Listed here are 8 crystals of three elements with their density, effective hole mass, minimum direct gap and mean nearest-neighbour distance. These are calculated values, obtained with AM05 in SIESTA, not measurements.

```
crystal          structure  density (g/cm³)  hole mass (mₑ)  minimum direct gap (eV)  mean nearest-neighbour distance (Å)
Al2In3N5             I-4m2             5.77           0.242                     0.59                                2.044
ZrCdO3                 R3c             6.44           2.244                     2.58                                2.092
PbTiO3    cubic perovskite             8.26           0.424                     1.61                                2.131
Al5AsP4                 Cm             2.61           0.355                     1.76                                2.386
Li2GeSe3              Imm2             3.71           0.966                     0.66                                2.424
AlIn2As3              Imm2             5.00           0.077                     0.40                                2.527
CsCu2Br3              Cmcm             4.72           1.832                     1.83                                2.669
Rb2TeCl6             Fm-3m             2.92           2.261                     2.68                                2.833
```

As a rule, crystals with a larger minimum direct gap also have a larger effective hole mass, though the tendency is not strict. One exception is Al5AsP4. Its minimum direct gap is larger than that of Li2GeSe3 (1.76 eV against 0.66 eV), yet its effective hole mass is smaller (0.355 mₑ against 0.966 mₑ). Of the crystals listed, Rb2TeCl6 has the largest effective hole mass, at 2.261 mₑ, and AlIn2As3 has the smallest effective hole mass, at 0.077 mₑ.